This table gives calculated values of the effective electron mass, effective hole mass and minimum direct gap for 8 crystals of space group P3m1, obtained with r2SCAN in VASP. Unlike the calculated properties, the mean atomic mass requires nothing beyond the formula.

```
crystal     electron mass (mₑ)  mean atomic mass (u)  hole mass (mₑ)  minimum direct gap (eV)
Al3P2N                    0.21                 26.15           0.397                      0.6
Al3GaIn4N8                0.16                 45.13           0.436                      0.9
Al2In3BN6                 0.16                 41.11           0.463                      1.0
ZnSn3S4                   0.90                 68.72           0.481                      1.6
Si7SnC8                   0.39                 25.71           0.608                      2.9
ScAl3In2N6                0.27                 36.63           0.667                      1.1
Mg3ZnO4                   0.34                 25.29           1.084                      2.7
WSi2GeO8                  1.68                 36.72           2.224                      2.7
```

Crystals with a larger minimum direct gap tend to have a larger effective electron mass. Al2In3BN6 and Al3P2N run against this tendency. Although the minimum direct gap of Al2In3BN6 is larger, 1.0 eV as against 0.6 eV, its effective electron mass (0.16 mₑ) is smaller than that of Al3P2N (0.21 mₑ). The 4 crystals that contain aluminium have a mean effective electron mass of 0.20 mₑ. For the others the mean is 0.83 mₑ.